Calculations with rev-vdW-DF2, run in VASP, gave the mean nearest-neighbour distance, density and density of states near the Fermi level of 13 crystals of space group R-3m, which are listed in the table. The mean atomic mass was derived from the formula of each crystal rather than calculated.

| crystal | mean atomic mass (u) | mean nearest-neighbour distance (Å) | density (g/cm³) | DOS within 0.2 eV of the Fermi level (states/eV per atom) |
|---|---|---|---|---|
| GePb | 140 | 2.732 | 8.435 | 0.46 |
| Nb4Se3 | 87 | 2.664 | 7.852 | 0.82 |
| CoBi2Se4 | 113 | 2.706 | 7.758 | 0.35 |
| Mn3Te4 | 96 | 2.553 | 7.146 | 0.90 |
| GaPbTe | 135 | 2.739 | 6.955 | 0.54 |
| In2GeTe4 | 116 | 2.932 | 6.399 | 0.29 |
| PdBr2 | 89 | 2.646 | 6.201 | 1.64 |
| Ga2GeSe4 | 75 | 2.615 | 5.643 | 0.20 |
| NaSn2As2 | 82 | 2.788 | 5.210 | 0.34 |
| CrAlC | 30 | 2.164 | 4.848 | 0.81 |
| Ba2N | 96 | 2.732 | 4.722 | 0.65 |
| ScCl | 40 | 2.574 | 2.915 | 1.83 |
| Ca2N | 31 | 2.417 | 2.227 | 0.31 |

Across the table, the mean nearest-neighbour distance was generally larger for crystals whose mean atomic mass was higher. The tendency did not hold for CoBi2Se4 and NaSn2As2. Although the mean atomic mass of CoBi2Se4 was higher (113 u, compared with 82 u), its mean nearest-neighbour distance came out smaller (2.706 Å, compared with 2.788 Å).